Films with (100) faces: density of states near the Fermi level and work function

Given: the density of states near the Fermi level and work function of 16 films with (100) faces, as calculated with vdW-DF-cx in SIESTA 5.4.2. All crystal structures had first been relaxed with PBE.

| crystal | crystal structure | film | DOS within 0.2 eV of the Fermi level (states/eV per atom) | work function (eV) |
|---|---|---|---|---|
| NiPd(100) | Pmmn | 6.7 Å | 1.86 | 4.35 |
| WMo(100) | Cmmm | 7.9 Å | 1.31 | 3.53 |
| Pd4S(100) | P-42_1c | 10.4 Å | 0.85 | 4.76 |
| TiSi(100) | Cmmm | 9.1 Å | 0.80 | 3.64 |
| Al4RuMo(100) | Cmmm | 6.8 Å | 0.75 | 4.24 |
| Sr4PdPb(100) | Pmn2_1 | 10.7 Å | 0.61 | 1.35 |
| CoAuSi2(100) | Pmn2_1 | 7.0 Å | 0.57 | 4.70 |
| Co2NiSi6(100) | Immm | 3.8 Å | 0.54 | 4.61 |
| TaNbTeC(100) | Imm2 | 8.0 Å | 0.53 | 4.23 |
| TiMoSi2Ge2(100) | C2 | 4.2 Å | 0.48 | 4.51 |
| HfWO4(100) | I-4m2 | 8.1 Å | 0.48 | 3.41 |
| In4CuAg(100) | I422 | 6.9 Å | 0.44 | 3.93 |
| LaIr2Si2(100) | I4/mmm | 8.3 Å | 0.43 | 3.91 |
| VO2(100) | P4_2/mnm | 6.9 Å | 0.41 | 5.73 |
| Al4CuIr(100) | I422 | 9.1 Å | 0.38 | 4.14 |
| CrO2(100) | P4_2/mnm | 11.1 Å | 0.35 | 6.03 |

In this table, density of states near the Fermi level and work function show no clear relation. The mean work function is 5.06 eV among the 3 crystals that contain oxygen and 3.99 eV among the rest.